# Crystals that contain tin: formation energies

This table holds formation energies of 10 crystals that contain tin. None of it is measured. I calculated everything with PBEsol in VASP 6.6.1. The mean atomic mass column comes straight from the formula.

| crystal | formation energy (eV/atom) | mean atomic mass (u) |
|---|---|---|
| NaLaHfSnO6 (I-4) | −2.7925 | 56 |
| Hf2GeSnO8 (P2) | −2.6333 | 56 |
| Sc2PdSnO6 (P-6m2) | −2.1742 | 41 |
| HfSn2Pb3O9 (Cmmm) | −1.8613 | 79 |
| Sn5TeS4 (I4/m) | −0.3886 | 85 |
| InAuPd2Sn2 (P-3m1) | −0.2966 | 127 |
| AuSn2 (Pbca) | −0.1793 | 145 |
| AgAu2Sn3 (P-3m1) | −0.1596 | 143 |
| Cu4Hg2GeSnTe8 (Amm2) | −0.0994 | 117 |
| InAg2Sn (P2_1/m) | 0.0099 | 112 |

The mean atomic mass and the formation energy tend to rise together in this table. AuSn2 and InAg2Sn go against this. AuSn2 has the higher mean atomic mass (145 u against 112 u), yet its formation energy is lower: −0.1793 eV/atom against 0.0099 eV/atom.

Not all of these crystals are known to be makeable. Some are only hypothetical, and calculations like these do not settle the question.